This entry covers 10 films that contain antimony. Their surface energy and mean nearest-neighbour distance come from PET-OMat-S+D3(BJ) calculations run in UPET.

```json
[
  {"crystal": "AlIn4Sb3As2(11-20)", "crystal structure": "R3m", "film": "4.5 Å", "surface energy (J/m²)": 0.522, "mean nearest-neighbour distance (Å)": 2.65},
  {"crystal": "InSb(110)", "crystal structure": "zinc blende", "film": "18.8 Å", "surface energy (J/m²)": 0.530, "mean nearest-neighbour distance (Å)": 2.83},
  {"crystal": "GaIn2Sb3(100)", "crystal structure": "I-4m2", "film": "9.0 Å", "surface energy (J/m²)": 0.561, "mean nearest-neighbour distance (Å)": 2.76},
  {"crystal": "ZnSnSb2(110)", "crystal structure": "I-42d", "film": "4.5 Å", "surface energy (J/m²)": 0.563, "mean nearest-neighbour distance (Å)": 2.69},
  {"crystal": "InAlSb2(11-20)", "crystal structure": "R3m", "film": "9.0 Å", "surface energy (J/m²)": 0.607, "mean nearest-neighbour distance (Å)": 2.71},
  {"crystal": "InBSbP(11-20)", "crystal structure": "P3m1", "film": "3.9 Å", "surface energy (J/m²)": 0.685, "mean nearest-neighbour distance (Å)": 2.13},
  {"crystal": "Ga6Sb2AsP3(100)", "crystal structure": "C2", "film": "18.4 Å", "surface energy (J/m²)": 0.733, "mean nearest-neighbour distance (Å)": 2.42},
  {"crystal": "Ga3SbAsP(100)", "crystal structure": "Imm2", "film": "8.1 Å", "surface energy (J/m²)": 0.749, "mean nearest-neighbour distance (Å)": 2.44},
  {"crystal": "Al4GaSb4As(010)", "crystal structure": "Cm", "film": "8.7 Å", "surface energy (J/m²)": 0.752, "mean nearest-neighbour distance (Å)": 2.58},
  {"crystal": "Al6SbAs3P2(010)", "crystal structure": "Cm", "film": "6.1 Å", "surface energy (J/m²)": 0.922, "mean nearest-neighbour distance (Å)": 2.39}
]
```

The highest surface energy belongs to Al6SbAs3P2(010), and the lowest to AlIn4Sb3As2(11-20). Crystals with a higher surface energy mostly have a smaller mean nearest-neighbour distance. It does not hold for Al4GaSb4As(010) and InBSbP(11-20). Here the crystal with the higher surface energy, Al4GaSb4As(010) (0.752 J/m² against 0.685 J/m²), is also the one whose mean nearest-neighbour distance is larger (2.58 Å against 2.13 Å). Splitting the table helps here: 4 crystals contain phosphorus, with a mean surface energy of 0.772 J/m², against 0.589 J/m² for the others.